This table holds Young's modulus, minimum optical phonon frequency and bulk modulus of 11 crystals that contain aluminium. None of it is measured. I calculated everything with MACE-MPA-0 in MACE 0.3.16. Unlike the other columns, the mean atomic mass needs no calculation. The formula gives it.

| crystal | structure | Young's modulus (GPa) | mean atomic mass (u) | min. optical phonon at Γ (cm⁻¹) | bulk modulus (GPa) |
|---|---|---|---|---|---|
| CaAlGaTe4 | I222 | 31.0 | 92 | 43 | 25.6 |
| Lu4NbAlO10 | Cc | 112.4 | 61 | 37 | 88.9 |
| TiAl2Co | R3m | 52.6 | 40 | 69 | 109.8 |
| Sc2AlGaN4 | I-4 | 130.6 | 30 | 196 | 138.1 |
| Hf4Al6CuAu | C2/m | 210.8 | 95 | 66 | 144.5 |
| SrZrAl2O6 | P-3m1 | 137.0 | 33 | 95 | 149.0 |
| MgAl4PbO8 | F-43m | 132.5 | 33 | 139 | 159.5 |
| BeAl2Ni3 | Cmmm | 201.9 | 40 | 120 | 173.5 |
| TaAl3Rh2 | P4mm | 161.1 | 78 | 91 | 178.2 |
| ZnAlPt6 | P4/mmm | 197.9 | 158 | 40 | 215.2 |
| ScAlGa2N4 | R3m | 296.8 | 33 | 99 | 217.6 |

Sc2AlGaN4 has the highest minimum optical phonon frequency in the table, 196 cm⁻¹. Lu4NbAlO10 has the lowest, 37 cm⁻¹. Crystals with a higher minimum optical phonon frequency mostly have a lower mean atomic mass. Compare Hf4Al6CuAu and Lu4NbAlO10. The minimum optical phonon frequency of Hf4Al6CuAu is higher (66 cm⁻¹ against 37 cm⁻¹), but its mean atomic mass, 95 u, is higher than that of Lu4NbAlO10, 61 u.